Maximum atomic spin moment and maximum gap near the Fermi level for point defects in crystals that contain germanium

The table below gives the maximum atomic spin moment and maximum gap near the Fermi level of 6 point defects in crystals that contain germanium, which I calculated with PBE0 in VASP. The geometries come from a prior relaxation with PBEsol.

```
crystal    crystal structure                                                                  defect  max. spin moment of an atom (μB)  max. gap near the Fermi level (eV)
GeSnSe4                  I-4                                                                12.5% Al                             0.030                               1.850
Hf2GeO6                 C222                                              In-doped, cell of 36 atoms                             0.188                               4.945
ZnGeN2                   R3m  Zn vacancy, −0.8% biaxial strain in the (0001) plane, cell of 27 atoms                             0.404                               1.754
Si2GeN4                 Imma                                            Ge vacancy, cell of 27 atoms                             0.485                               0.443
GeSnO4                  Cmmm                                               N-doped, cell of 24 atoms                             0.639                               3.619
Zr2SiGeO8                I-4                              Zr vacancy (site 2 of 2), cell of 23 atoms                             0.686                               2.582
```

I find the largest value of maximum atomic spin moment for the Zr vacancy in Zr2SiGeO8, 0.686 μB, and the smallest for GeSnSe4 with 12.5% Al, 0.030 μB. The maximum atomic spin moment and the maximum gap near the Fermi level do not follow each other in any clear way here.